Each row of the table is one of 12 crystals of four elements. The columns give the Poisson's ratio, elastic constant C11 and elastic constant C13. All entries were obtained with PBEsol in the unnamed code.

| crystal | structure | Poisson's ratio | C11 (GPa) | C13 (GPa) |
|---|---|---|---|---|
| Ta2Nb2CN3 | P3m1 | 0.24 | 557.61 | 165 |
| ZrTaVN3 | P-6 | 0.27 | 477.49 | 135 |
| Ti2VCN2 | I4mm | 0.22 | 562.09 | 124 |
| Y2Sc5GaN8 | P4/mmm | 0.22 | 363.38 | 115 |
| Zr2HfAlN4 | I-4m2 | 0.23 | 544.67 | 115 |
| Al5GaAs3N3 | P3m1 | 0.31 | 156.07 | 72 |
| Zn3Cd3Se2S4 | P3m1 | 0.35 | 92.41 | 44 |
| La2SnPbO6 | R-3 | 0.31 | 199.19 | 43 |
| Al3Ga2AsP4 | R3m | 0.26 | 153.84 | 42 |
| Ba2CuO2F | R-3m | 0.38 | 81.61 | 39 |
| GeSn2Se2S | P3m1 | 0.26 | 98.62 | 35 |
| In7Sb2As4P | R3m | 0.30 | 86.56 | 31 |

Where the Poisson's ratio is higher, the elastic constant C11 is mostly lower. Compare La2SnPbO6 with GeSn2Se2S. La2SnPbO6 has the higher Poisson's ratio of the two, 0.31 against 0.26. Its elastic constant C11 is still higher, 199.19 GPa against 98.62 GPa. This pair is an exception.

Ta2Nb2CN3 and Y2Sc5GaN8 likewise contradict the tendency. Of the two, Ta2Nb2CN3 has the higher Poisson's ratio (0.24 versus 0.22). The elastic constant C11 of Ta2Nb2CN3 (557.61 GPa) is still higher than that of Y2Sc5GaN8 (363.38 GPa). Taken together, the 6 crystals that contain nitrogen average 0.25 in Poisson's ratio. The remaining crystals average 0.31.